Here we look at 18 crystals of space group Pm that contain nitrogen. For each one, the lattice parameter b, volume per atom, formation energy and band gap were computed with PBEsol, using SIESTA, and the results are collected in the table.

```
crystal       b (Å)  volume per atom (Å³)  formation energy (eV/atom)  band gap (eV)
Ta4Nb2CN5      2.90                  11.4                       -1.41          0.000
Hf3Nb2Mo3N8    2.95                  10.7                       -1.34          0.000
Si4GeSnN8      3.03                  11.8                       -0.85          2.640
Ti3Si3N8       3.05                  12.0                       -1.46          1.676
SiGeSnN4       3.14                  13.0                       -0.41          1.548
Hf3Si3N8       3.15                  13.3                       -1.48          2.160
AlGa2AsN4      3.15                  12.0                       -0.50          0.000
Ge5SnN8        3.15                  13.1                       -0.12          1.303
Zr3Si3N8       3.16                  13.6                       -1.41          1.859
Hf3Si2GeN8     3.19                  13.5                       -1.27          1.652
Hf2Si2GeSnN8   3.19                  13.7                       -0.96          1.446
HfSi2GeSn2N8   3.19                  13.6                       -0.64          1.307
Al3InN4        3.21                  11.7                       -1.23          2.112
GaSbAsN        3.22                  19.5                        0.08          0.000
ScAlGa2N4      3.25                  11.9                       -1.23          2.772
GaIn3AsN3      3.56                  17.3                       -0.09          0.000
Al3P2N         3.62                  16.6                       -0.72          0.443
Al5InP4N2      3.69                  17.7                       -0.59          0.433
```

The largest volume per atom belongs to GaSbAsN (19.5 Å³), the smallest to Hf3Nb2Mo3N8 (10.7 Å³). In this table, volume per atom and lattice parameter b tend to move in the same direction, with a larger volume per atom in most cases pairing with a larger lattice parameter b.

The trend breaks for Hf3Si3N8 and Al3InN4: Hf3Si3N8 has a larger volume per atom (13.3 Å³, against 11.7 Å³ for Al3InN4), but the lattice parameter b of Hf3Si3N8 is smaller, at 3.15 Å against 3.21 Å. Splitting the table helps here. Crystals that contain arsenic, 3 in all, average 16.3 Å³ in volume per atom, and the rest average 13.2 Å³. In Ti3Si3N8 12.0 Å³, Zr3Si3N8 13.6 Å³, Hf3Si3N8 13.3 Å³, a single element moves down its group at each step, yet the volume per atom goes up at some steps and down at others. Calculations with PBEsol usually underestimate band gaps compared with measurements. Calculations like these do not tell us whether all of these crystals can actually be made. Some of them exist only on paper.